Each row gives one of 8 films with (100) faces. The columns hold the density of states near the Fermi level, surface energy and maximum atomic spin moment, as calculated with PBE in GPAW 26.7.0.

| crystal | crystal structure | film | DOS within 0.2 eV of the Fermi level (states/eV per atom) | surface energy (J/m²) | max. spin moment of an atom (μB) |
|---|---|---|---|---|---|
| TiVO4(100) | Cmmm | 13.0 Å | 0.271 | 0.2 | 0.96 |
| CrTeC(100) | Pmn2_1 | 5.1 Å | 0.370 | 0.6 | 2.23 |
| MnGeSn(100) | P4/nmm | 6.5 Å | 0.643 | 0.6 | 2.69 |
| CaCo2P2(100) | I4/mmm | 5.8 Å | 0.501 | 1.3 | 0.00 |
| MgMn2Ir(100) | Ama2 | 6.7 Å | 1.050 | 1.4 | 3.64 |
| Co3Ag(100) | I4/mmm | 3.7 Å | 1.086 | 1.4 | 1.84 |
| Mn2SiGe(100) | P2_1 | 9.2 Å | 0.624 | 1.5 | 2.83 |
| FeCo(100) | C2/m | 16.9 Å | 0.884 | 2.5 | 2.91 |

The highest density of states near the Fermi level here is 1.086 states/eV per atom, for Co3Ag(100). The lowest is 0.271 states/eV per atom, for TiVO4(100). In this table, the surface energy tends to be higher where the density of states near the Fermi level is higher. Compare Co3Ag(100) with FeCo(100). The density of states near the Fermi level of Co3Ag(100) is higher, at 1.086 states/eV per atom versus 0.884 states/eV per atom. Its surface energy, at 1.4 J/m² versus 2.5 J/m², is lower all the same.